Listed here are 10 point defects in crystals that contain arsenic with their gap between filled and empty levels and maximum atomic spin moment. All values were calculated with PBE0 in VASP. All calculations use structures relaxed beforehand with PBE.

| crystal | crystal structure | defect | gap between filled and empty levels (eV) | max. spin moment of an atom (μB) |
|---|---|---|---|---|
| Al5As3P2 | R3m | Al-on-P antisite (site 2 of 2), cell of 70 atoms | 1.269 | 0.16 |
| AlIn2As2P | Cm | Al-on-P antisite, cell of 36 atoms | 1.231 | 0.15 |
| CsY2AsC | P4mm | 8.33% Ca, +1% biaxial strain in the (001) plane | 1.060 | 0.11 |
| AlGa5As6 | Cm | Al-on-As antisite (site 2 of 4), cell of 36 atoms | 0.911 | 0.14 |
| AlAs | zinc blende | Al-on-As antisite, cell of 54 atoms | 0.902 | 0.17 |
| Ga2AsP | P3m1 | Sn-doped, cell of 36 atoms | 0.652 | 0.11 |
| AlInAsP | P3m1 | S-doped, cell of 36 atoms | 0.485 | 0.04 |
| CdHgAsI | R3m | Hg vacancy, cell of 27 atoms | 0.327 | 0.54 |
| Li3As | P6/mmm | Li vacancy (2-fold site), cell of 31 atoms | 0.000 | 0.15 |
| Al7InAs2P6 | C2 | middle pair of Ge dopants, cell of 32 atoms | 0.000 | 0.00 |

At 0.54 μB, the maximum atomic spin moment of the Hg vacancy in CdHgAsI is the largest in the table, while Al7InAs2P6 (middle pair of Ge dopants) has the smallest, 0.00 μB. Between gap between filled and empty levels and maximum atomic spin moment, the table shows no evident trend. Split by whether they contain indium, the crystals give mean values of maximum atomic spin moment of 0.06 μB for the 3 that do and 0.20 μB for those that do not.